## Computed volume per atom and effective hole mass for a set of crystals of four elements

We calculate the volume per atom and effective hole mass of 17 crystals of four elements with AM05, using VASP, and collect the results in the table below.

```
crystal	volume per atom (Å³)	hole mass (mₑ)
K2VAgTe4 (Fddd)	34.378	0.806
BaSn2PbO6 (Amm2)	13.956	1.375
GaBPN (P3m1)	11.692	0.395
LaLuAl2O6 (I-42m)	10.275	1.003
HfSiGe2O8 (Cmmm)	9.840	1.723
KTiTlF6 (P3m1)	16.048	1.990
Mg2Zn3CdO6 (P31m)	12.563	0.663
YAlInN3 (P3m1)	11.720	0.681
GaInHgTe4 (I-4)	33.397	0.147
Ba2TiSnO6 (P4/mmm)	13.470	1.117
Cs4Sn4Br5Cl7 (Pm)	35.657	1.560
TiSnPb2O6 (P4/mmm)	12.786	0.471
Na2AlGaS4 (I-4)	22.896	0.743
GaB2PN2 (I-4m2)	9.522	0.329
AlGaInAs3 (C222_1)	24.614	0.097
SrZrAl2O6 (P4/mmm)	10.008	0.783
HfSnSO2 (P4/mmm)	16.870	0.118
```

This set of crystals shows no clear link between volume per atom and effective hole mass. Split the table into the 8 crystals that contain oxygen and the rest. The mean volume per atom is 12.471 Å³ in the first group and 22.214 Å³ in the second. The volume per atom ranges from 9.522 Å³ for GaB2PN2 up to 35.657 Å³ for Cs4Sn4Br5Cl7.